Computed work function, density of states near the Fermi level, surface energy and mean nearest-neighbour distance for films that contain silicon

We calculated the work function, density of states near the Fermi level, surface energy and mean nearest-neighbour distance of 10 films that contain silicon with r2SCAN in VASP, and the results are listed below.

| crystal | crystal structure | film | work function (eV) | DOS within 0.2 eV of the Fermi level (states/eV per atom) | surface energy (J/m²) | mean nearest-neighbour distance (Å) |
|---|---|---|---|---|---|---|
| PdPtSi(100) | I-4m2 | 10.1 Å | 5.09 | 0.3 | 1.361 | 2.42 |
| Ni2Si(111) | antifluorite | 6.1 Å | 4.43 | 0.3 | 1.495 | 2.24 |
| HfTiSiGe(010) | P2_1/m | 5.5 Å | 3.97 | 0.3 | 1.709 | 2.53 |
| Ni2MoSi3(11-20) | R3m | 3.7 Å | 4.66 | 0.6 | 1.820 | 2.26 |
| Hf3Si2(100) | P4/mbm | 7.0 Å | 3.86 | 1.0 | 2.516 | 2.60 |
| Ti2SiGe(100) | Pmn2_1 | 9.2 Å | 3.92 | 0.5 | 1.737 | 2.49 |
| ZrSi(001) | Pnma | 7.9 Å | 3.92 | 0.8 | 2.390 | 2.56 |
| PdPtSiGe(100) | Pmn2_1 | 7.2 Å | 4.74 | 0.4 | 1.395 | 2.40 |
| Mg2Cu3Si(10-10) | P6_3/mmc | 8.6 Å | 3.98 | 0.3 | 1.347 | 2.52 |
| SrAuSi3(100) | I4mm | 6.6 Å | 3.98 | 0.5 | 0.793 | 2.65 |

- The mean nearest-neighbour distance and the work function mostly pull in opposite directions here: a larger mean nearest-neighbour distance usually comes with a smaller work function.
- Not all crystals follow this pattern. The mean nearest-neighbour distance is larger for PdPtSi(100) (2.42 Å) than for Ni2Si(111) (2.24 Å), whereas the work function of PdPtSi(100) (5.09 eV) is larger than that of Ni2Si(111) (4.43 eV).
- SrAuSi3(100) is a further exception. Its mean nearest-neighbour distance is larger than that of Ti2SiGe(100) (2.65 Å against 2.49 Å), yet its work function is larger than that of Ti2SiGe(100) (3.98 eV against 3.92 eV).
- The work function ranges from 3.86 eV for Hf3Si2(100) up to 5.09 eV for PdPtSi(100).